Maximum atomic spin moment and density of states near the Fermi level across sheets that contain vanadium

This table holds calculated values of the maximum atomic spin moment and density of states near the Fermi level for 12 sheets that contain vanadium. The calculations were done in GPAW 26.7.0 at the PBE+D3(BJ) level.

| crystal | form | max. spin moment of an atom (μB) | DOS within 0.2 eV of the Fermi level (states/eV per atom) |
|---|---|---|---|
| NbVSnS6 | 2 layers | 0.90 | 0.40 |
| HfVS4 | 4 layers | 1.01 | 0.45 |
| ZrVSe2S2 | single layer | 1.10 | 0.49 |
| Hf2VSe2S4 | single layer | 1.09 | 0.50 |
| TaVSnS6 | 2 layers | 1.22 | 0.52 |
| V4Te2Se3S3 | single layer | 0.84 | 0.55 |
| ZrHfVTe6 | 2 layers | 1.44 | 0.55 |
| TiVTe4 | 2 layers | 1.18 | 0.57 |
| VAsBr | parallel, As over a hollow | 0.73 | 0.61 |
| VSbSe4 | single layer | 0.95 | 0.62 |
| VMn2SbTe5 | 2 layers | 3.98 | 0.64 |
| NbVAs2Br2 | 2 layers | 1.04 | 0.68 |

The maximum atomic spin moment ranges from 0.73 μB for VAsBr up to 3.98 μB for VMn2SbTe5. For this set of crystals, the density of states near the Fermi level and the maximum atomic spin moment vary without any clear link between them. The 4 crystals that contain tellurium have a mean maximum atomic spin moment of 1.86 μB, while the others have a mean of 1.01 μB.